**Calculated Fermi velocity and density of states near the Fermi level of crystals that contain nickel**

Below are calculated Fermi velocity and density of states near the Fermi level for 11 crystals that contain nickel. The values come from LDA calculations run in CP2K. Before these calculations, all structures were relaxed with PBEsol. Mean atomic masses are taken from the chemical formula, not calculated.

| crystal | structure | mean atomic mass (u) | mean Fermi velocity (×10⁵ m/s) | DOS within 0.2 eV of the Fermi level (states/eV per atom) |
|---|---|---|---|---|
| MnNi3 | Cu3Au type | 57.8 | 2.580 | 1.0 |
| FeNiHgPb | P4mm | 130.6 | 2.690 | 0.9 |
| CoNiSbI | P3m1 | 91.6 | 2.898 | 0.8 |
| Al2CoNi | P4/mmm | 42.9 | 3.794 | 0.6 |
| FeNi | P4/mmm | 57.3 | 4.830 | 0.6 |
| NiBi | NiAs type | 133.8 | 5.838 | 0.7 |
| NiSi | Pmmn | 43.4 | 5.861 | 0.3 |
| Ni2AgSn | Heusler | 86.0 | 6.269 | 0.6 |
| AlNi | CsCl type | 42.8 | 7.050 | 0.4 |
| ZnNiSb | half-Heusler | 81.9 | 8.401 | 0.4 |
| ZnNiSn2 | P-3m1 | 90.4 | 8.832 | 0.4 |

ZnNiSn2 marks the upper end of the Fermi velocity range with 8.832 ×10⁵ m/s, and MnNi3 the lower end with 2.580 ×10⁵ m/s. Density of states near the Fermi level and Fermi velocity mostly move in opposite directions in this set. NiBi and Al2CoNi do not follow this: NiBi has the higher density of states near the Fermi level (0.7 states/eV per atom against 0.6 states/eV per atom), but its Fermi velocity is higher (5.838 ×10⁵ m/s against 3.794 ×10⁵ m/s). AlNi and NiSi also depart from the trend. The density of states near the Fermi level of AlNi is higher, 0.4 states/eV per atom compared with 0.3 states/eV per atom, but its Fermi velocity of 7.050 ×10⁵ m/s is higher than the 5.861 ×10⁵ m/s of NiSi.